## Density, formation energy and mean nearest-neighbour distance for a set of crystals that contain niobium

This table covers 10 crystals that contain niobium. For each, it gives the density, formation energy and mean nearest-neighbour distance, calculated with PBEsol in SIESTA.

```
crystal            density (g/cm³)  formation energy (eV/atom)  mean nearest-neighbour distance (Å)
KNaNb2S6 (Pmm2)                3.2                      -1.053                                 2.45
K2NaNb3O9 (P3m1)               4.6                      -2.662                                 2.07
NbAlSe2O2 (Cmmm)               5.6                      -1.534                                 2.13
Hf3NbS8 (I-42m)                6.3                      -1.368                                 2.46
TiNbN2 (P4/mmm)                7.0                      -1.788                                 2.15
TiNbN2 (C2/m)                  7.0                      -1.799                                 2.14
ScNbGe4 (F222)                 7.1                      -0.491                                 2.68
Nb4C3N (Pm-3m)                 8.0                      -0.853                                 2.22
Nb3MoN4 (Pm-3m)                8.5                      -1.153                                 2.19
Hf3Ti2NbN6 (Amm2)             10.4                      -2.017                                 2.15
```

Density and mean nearest-neighbour distance vary without a clear pattern across the table.